Listed here are 11 carbon-doped crystals, each with its substitution energy, distance to the site's neighbours and change in volume per atom as calculated in UPET at the PET-OMAD-S level.

```
crystal   crystal structure                                                              defect  substitution energy (eV)  mean distance to neighbours (Å)  change in volume (%)
KCu4S3               P4/mmm                                           C-doped, cell of 32 atoms                     4.069                            1.890                 −1.02
Sc5InN6                C2/m                                           C-doped, cell of 24 atoms                     3.684                            2.254                  0.99
InAlN2                   Cm                                           C-doped, cell of 32 atoms                     3.531                            2.050                  0.86
Nb4As3P                  Cm                                           C-doped, cell of 48 atoms                     2.435                            2.362                 −1.00
Al5GaAs6               Pmm2                                           C-doped, cell of 24 atoms                     1.976                            2.015                 −4.95
Si5Ge4Sn               Imm2                                           C-doped, cell of 50 atoms                     1.857                            2.061                 −2.43
Hf3TiN4                R-3m                                           C-doped, cell of 32 atoms                     1.462                            2.232                  0.52
SiGe                  I-4m2  C-doped, −0.8% biaxial strain in the (001) plane, cell of 30 atoms                     1.335                            2.024                 −2.95
Si3Ge                   R3m                                           C-doped, cell of 48 atoms                     1.007                            1.989                 −2.82
Si5Ge                 P-3m1                                           C-doped, cell of 36 atoms                     0.910                            1.984                 −3.76
Nb2MoN3               P-6m2                                           C-doped, cell of 24 atoms                     0.851                            2.191                  0.24
```

Crystals with a larger change in volume per atom mostly have a larger distance to the site's neighbours as well, although the trend is not strict. The tendency does not hold for C-doped KCu4S3 and C-doped Al5GaAs6. Although the change in volume per atom of C-doped KCu4S3 is larger (−1.02 % against −4.95 %), its distance to the site's neighbours is smaller than that of C-doped Al5GaAs6 (1.890 Å against 2.015 Å).

Splitting the table helps here: the 4 crystals that contain nitrogen reach a mean distance to the site's neighbours of 2.182 Å, and the remaining ones 2.046 Å. Of all the crystals in the table, C-doped Nb4As3P has the largest distance to the site's neighbours at 2.362 Å, while C-doped KCu4S3 has the smallest at 1.890 Å. All defects here are neutral, and the energies are given for atoms exchanged with the pure elements.